# Films with (100) faces that contain silicon: computed surface energy and work function

The following table holds the surface energy and work function of 12 films with (100) faces that contain silicon. All values come from calculations with PBE in GPAW.

```
crystal	crystal structure	film	surface energy (J/m²)	work function (eV)
TiPtSi2(100)	Pmn2_1	8.1 Å	1.040	4.4
CoNiSi4(100)	C2/m	6.2 Å	1.234	5.0
PdPt5Si3(100)	C2	18.4 Å	1.331	5.2
TiNiSi2(100)	Pmn2_1	5.7 Å	1.399	4.4
HfIrSi2(100)	Pmn2_1	8.1 Å	1.428	4.5
Co2SiGe(100)	P2_1	13.6 Å	1.442	4.5
TiSi(100)	Cmmm	14.5 Å	1.574	3.8
Ni2Si(100)	Pnma	10.0 Å	1.748	4.7
ZrTiCoSi2(100)	I-4m2	7.6 Å	1.765	4.1
YNi2Si2(100)	I4/mmm	7.9 Å	1.782	4.2
VReSi4(100)	C2/m	15.4 Å	2.319	4.5
CoMoSi(100)	Pnma	9.1 Å	3.095	4.8
```

For these crystals, knowing the surface energy tells us little about the work function. The 4 crystals that contain titanium have a mean work function of 4.2 eV, and the others have one of 4.7 eV.